**Calculated Debye temperature, Poisson's ratio and elastic constant C33 of crystals of space group R3m**

PET-OMAD-S calculations in UPET give the Debye temperature, Poisson's ratio and elastic constant C33 of the 12 crystals of space group R3m listed here. The formula alone fixes the mean atomic mass, so it is not a result of the calculations.

```
crystal       mean atomic mass (u)  elastic Debye temperature (K)  Poisson's ratio  C33 (GPa)
ScCdPS                        55.1                            189           0.4277         99
TaMoN                         97.0                            403           0.3446        465
HfTiN2                        63.6                            429           0.3314        320
Sc2Al2GaN5                    28.4                            603           0.3218        330
In2SbP                        95.6                            216           0.3120         93
B5As2PN2                      26.3                            689           0.2954        497
Al2Ga5Bi3As4                  94.9                            227           0.2858         99
AlGa2In2P5                    55.1                            351           0.2851        144
Ga3InSb3As                    95.5                            233           0.2773         94
Ga4SbAs2P                     72.7                            302           0.2609        128
ZrHf2N4                       72.0                            513           0.2590        416
Ga7Sb4As3                     85.7                            264           0.2574        110
```

Of all entries, B5As2PN2 has the highest elastic constant C33 (497 GPa) and In2SbP the lowest (93 GPa). As a rule, where the Debye temperature is higher, the elastic constant C33 is higher too. Against this tendency, Sc2Al2GaN5 has a higher Debye temperature than TaMoN (603 K against 403 K) and yet a lower elastic constant C33 (330 GPa against 465 GPa). The 5 crystals that contain nitrogen have a mean elastic constant C33 of 406 GPa, the others one of 110 GPa.